### Mean nearest-neighbour distance, maximum atomic spin moment, formation energy and density of crystals that contain platinum

This table gives mean nearest-neighbour distance, maximum atomic spin moment, formation energy and density for 10 crystals that contain platinum. The values are not measured. They were calculated with LDA, using VASP.

```
crystal           mean nearest-neighbour distance (Å)  max. spin moment of an atom (μB)  formation energy (eV/atom)  density (g/cm³)
MgTiPt2 (P4/mmm)                                2.708                               0.0                       -0.93            12.90
Mn2FePt3 (Cmmm)                                 2.614                               2.5                       -0.09            15.92
Fe7Pt (Im-3m)                                   2.453                               2.3                        0.05            10.71
Fe5Co6Pt (Pmmm)                                 2.383                               2.6                        0.03            10.53
Fe3Pt (R-3m)                                    2.500                               2.6                        0.08            12.33
Fe3CoNiPt (P4mm)                                2.425                               2.7                        0.06            11.59
Ni2Pt (Cmcm)                                    2.502                               0.6                       -0.06            14.71
MnFeNiPt (Pmmm)                                 2.538                               2.7                       -0.09            12.86
MnPt2Se3 (P-3m1)                                2.487                               3.9                       -0.15            10.20
CoPtIr (P3m1)                                   2.529                               1.3                        0.04            18.81
```

Crystals with a larger mean nearest-neighbour distance mostly have a higher density as well. This is a tendency, not a strict rule. MgTiPt2 and CoPtIr do not follow this tendency. MgTiPt2 has the larger mean nearest-neighbour distance (2.708 Å against 2.529 Å), but its density is lower (12.90 g/cm³ against 18.81 g/cm³). For MnFeNiPt and CoPtIr, the mean nearest-neighbour distance is 2.538 Å and 2.529 Å, respectively, which is nearly the same. The density is 12.86 g/cm³ and 18.81 g/cm³, which is clearly different.